Volume per atom and density of crystals of space group Pm-3m that contain phosphorus

The volume per atom and density shown below were computed for 11 crystals of space group Pm-3m that contain phosphorus using PBE in VASP 6.6.1.

```
crystal  volume per atom (Å³)  density (g/cm³)
Si5P3                   15.60             3.10
Mo3P4                   16.03             6.09
W4P3                    16.09            12.21
Ga3InP4                 18.34             5.07
CaV3P                   18.53             4.01
Pd3GeP                  19.59             7.17
PtP4                    20.46             5.18
AgAu3P                  21.08            11.50
CrAu3P                  21.09            10.61
SnP4                    24.45             3.29
Ho3RuP                  26.90             7.74
```

Knowing the density of a crystal in this set says little about its volume per atom. The relation behind these comparisons is simple. Density is the mean atomic mass, in u, divided by the volume per atom, in Å³, and the factor 1.6605 converts the result to g/cm³. As a rule, PBE slightly overestimates volumes, which makes the resulting densities slightly too low.